The table below lists the lattice parameter a and density of 16 crystals of space group I4/mmm that contain silicon, calculated with CHGNet 0.3.0 in the chgnet package. The column for mean atomic mass is derived from the chemical formulae rather than from the calculations.

| crystal | a (Å) | mean atomic mass (u) | density (g/cm³) |
|---|---|---|---|
| CoNi2Si6 | 3.80 | 38.31 | 4.882 |
| Ba2SiO4 | 3.93 | 52.39 | 5.944 |
| LaMn2Si2 | 4.00 | 60.99 | 5.955 |
| MoSi2 | 3.21 | 50.71 | 6.196 |
| LaFe2Si2 | 4.05 | 61.35 | 6.232 |
| LaNi2Si2 | 4.13 | 62.49 | 6.342 |
| PrAg2Si2 | 4.25 | 82.56 | 6.968 |
| LaPd2Si2 | 4.30 | 81.58 | 7.319 |
| ErNi2Si2 | 3.93 | 68.16 | 7.687 |
| NdRh2Si2 | 4.10 | 81.25 | 7.848 |
| WSi2 | 3.21 | 80.00 | 9.749 |
| LaAu2Si2 | 4.41 | 117.80 | 9.854 |
| LaPt2Si2 | 4.29 | 117.05 | 10.506 |
| YIr2Si2 | 4.07 | 105.90 | 10.581 |
| LaIr2Si2 | 4.12 | 115.90 | 10.773 |
| LuIr2Si2 | 4.06 | 123.12 | 12.549 |

In the sequence LaNi2Si2 4.13 Å, LaPd2Si2 4.30 Å, LaPt2Si2 4.29 Å, only one element changes, descending one group of the periodic table, and the lattice parameter a rises at some steps and falls at others. In the majority of cases, the crystals of larger lattice parameter a are also those of higher mean atomic mass. LaPd2Si2 and LuIr2Si2 go against this tendency. LaPd2Si2 has the larger lattice parameter a of the two (4.30 Å against 4.06 Å). Yet its mean atomic mass is lower: 81.58 u against 123.12 u.